Calculated with PBE in GPAW, the minimum direct gap and surface energy of 15 films that contain gallium are collected in the table below.

| crystal | crystal structure | film | minimum direct gap (eV) | surface energy (J/m²) |
|---|---|---|---|---|
| Ga2Se3(010) | Cc | 18.0 Å | 1.211 | 0.305 |
| BaGa2As2(010) | P2_1/c | 15.2 Å | 0.710 | 0.748 |
| GaIn2Sb2As(11-20) | P3m1 | 6.7 Å | 0.670 | 0.408 |
| GaInP2(11-20) | P3m1 | 4.0 Å | 2.062 | 0.493 |
| TaGaC2(11-20) | R3m | 8.6 Å | 0.720 | 1.920 |
| GaAlAs2(11-20) | R3m | 12.2 Å | 1.166 | 0.647 |
| GaCuSe2(110) | I-42d | 6.0 Å | 1.026 | 0.305 |
| SrGaSiH(11-20) | P3m1 | 4.2 Å | 1.134 | 0.767 |
| AlGa2As2P(100) | Imm2 | 6.0 Å | 0.778 | 0.750 |
| ScGaO3(11-20) | R3c | 5.2 Å | 2.679 | 1.320 |
| AlGa5As6(010) | Cm | 6.1 Å | 0.633 | 0.601 |
| GaAlP2(11-20) | P3m1 | 7.7 Å | 1.966 | 0.723 |
| AlGaInAs3(010) | Imm2 | 8.3 Å | 1.125 | 0.555 |
| Al2GaIn2As5(010) | Cm | 6.3 Å | 0.789 | 0.596 |
| Al2GaSbAs2(100) | I-4m2 | 4.2 Å | 1.194 | 0.476 |

Minimum direct gap ranges from 0.633 eV for AlGa5As6(010) to 2.679 eV for ScGaO3(11-20). There is no clear link between surface energy and minimum direct gap among these crystals. Averaged over the 8 crystals that contain arsenic, the minimum direct gap is 0.883 eV. For the rest it is 1.543 eV.